**Crystals of space group I-4 and their band gaps**

The band gaps given here for 18 crystals of space group I-4 are calculated values, obtained with PBEsol in FLEUR MaX-R8.1. The mean atomic mass listed in the table is obtained from the formula alone.

```
crystal	mean atomic mass (u)	band gap (eV)
ZnBeGeSnP4	49	0.85
MgCdGe2P4	51	1.33
NaSrLiGeS4	40	2.36
BaSrHfTiO6	55	2.59
Al5AsP4	33	1.42
Zn2GaPN4	36	2.44
ZnGa2S4	48	2.34
ZnGa2Se4	74	1.45
GaInCu2Se4	78	0.00
Zn2InPN4	42	1.44
ZnGa2Te4	102	0.94
BAsO4	25	4.42
GaInAg2Te4	114	0.19
Ag2SnPbTe4	132	0.00
ZnAlInSe4	75	1.45
GaInCdSe4	88	1.06
LiGeBO4	22	4.65
ZnIn2Se4	87	0.92
```

A general tendency is observed for the band gap to fall as the mean atomic mass rises. An exception is formed by BaSrHfTiO6 and Al5AsP4: BaSrHfTiO6 has the higher mean atomic mass (55 u against 33 u), yet its band gap is larger (2.59 eV against 1.42 eV). Likewise, ZnAlInSe4 is found to have a higher mean atomic mass than ZnBeGeSnP4, 75 u as opposed to 49 u, while its band gap is nevertheless larger, with 1.45 eV for ZnAlInSe4 and 0.85 eV for ZnBeGeSnP4. Some of these crystals exist only on paper, and calculations of this kind do not reveal whether all of them can be made.